Values of longitudinal speed of sound, minimum direct gap and shear modulus are given for 11 crystals that contain aluminium. They were obtained from rev-vdW-DF2 calculations run in CP2K.

```
crystal	longitudinal speed of sound (km/s)	minimum direct gap (eV)	shear modulus (GPa)
AlN (rock salt)	11.6	5.471	222.29
AlP (wurtzite)	7.9	2.419	46.66
YAlN2 (R-3m)	7.7	2.095	87.91
Al3AsP2 (I-4m2)	7.0	1.907	44.72
AlAs (zinc blende)	5.8	1.887	40.31
Sc2AlN3 (P-3m1)	9.9	1.836	151.99
YAl2InN4 (P-42m)	6.8	1.737	54.62
BaAl2Te4 (I422)	3.2	1.715	16.42
SrAl2Te4 (I422)	3.3	1.601	17.38
AlSb (zinc blende)	4.6	1.305	28.86
Al3SbAs2 (Imm2)	5.3	1.202	36.08
```

Extremes of longitudinal speed of sound: maximum 11.6 km/s (AlN), minimum 3.2 km/s (BaAl2Te4). Crystals with a higher shear modulus tend to have a higher longitudinal speed of sound.

An exception is YAlN2: its shear modulus is higher than that of AlP (87.91 GPa against 46.66 GPa), yet its longitudinal speed of sound is lower (7.7 km/s against 7.9 km/s). Mean longitudinal speed of sound: 9.0 km/s for the 4 crystals that contain nitrogen, 5.3 km/s for the rest.